A computational survey of defect formation energy, outward shift of the neighbours and maximum shift of a host atom in point defects in crystals that contain indium

We report the defect formation energy, outward shift of the neighbours and maximum shift of a host atom of 11 point defects in crystals that contain indium. All values were obtained from MACE-MPA-0 calculations performed with MACE.

| crystal | crystal structure | defect | defect formation energy (eV) | mean outward shift of neighbours (Å) | max. shift of a host atom (Å) |
|---|---|---|---|---|---|
| In2SbP | P3m1 | Sb vacancy (site 2 of 2), cell of 31 atoms | 0.98 | -0.3 | 0.657 |
| AlIn2N3 | P3m1 | Al-on-In antisite (site 1 of 2), cell of 24 atoms | -3.05 | -0.2 | 0.272 |
| AlGa2InO6 | Cm | Al-on-Ga antisite (6-fold site), cell of 30 atoms | -2.83 | -0.1 | 0.098 |
| GaIn2Sb3 | P3m1 | In-on-Sb antisite (next to 4 In), cell of 24 atoms | 0.88 | 0.0 | 0.057 |
| InCu3O2 | R-3m | Cu vacancy, cell of 23 atoms | -0.17 | 0.0 | 0.318 |
| GaInAs2 | R3m | In-on-Ga antisite (site 1 of 2), cell of 32 atoms | 0.17 | 0.1 | 0.130 |
| Ga3In4As7 | C2 | In-on-Ga antisite (site 2 of 2), cell of 28 atoms | 0.21 | 0.1 | 0.141 |
| Al2GaInN4 | Pm | Ga vacancy, cell of 31 atoms | 6.53 | 0.1 | 0.298 |
| ScGa2InO6 | P-3m1 | Ga vacancy, cell of 29 atoms | 8.72 | 0.2 | 0.185 |
| ZnIn4CdO8 | F-43m | In vacancy, cell of 27 atoms | 7.78 | 0.2 | 0.239 |
| Al2In2PN3 | Pm | N vacancy (site 1 of 3), −2.4% biaxial strain in the (001) plane, cell of 31 atoms | -0.68 | 0.3 | 2.875 |

For the crystals listed, the maximum shift of a host atom shows no evident dependence on the outward shift of the neighbours. Separating the 3 crystals that contain nitrogen from the rest gives mean maximum shift of a host atom values of 1.148 Å and 0.228 Å, respectively. The maximum shift of a host atom ranges from 0.057 Å for the In-on-Sb antisite in GaIn2Sb3 to 2.875 Å for the N vacancy in Al2In2PN3. The defects considered are neutral. Their energies are given for atoms exchanged with the pure elements.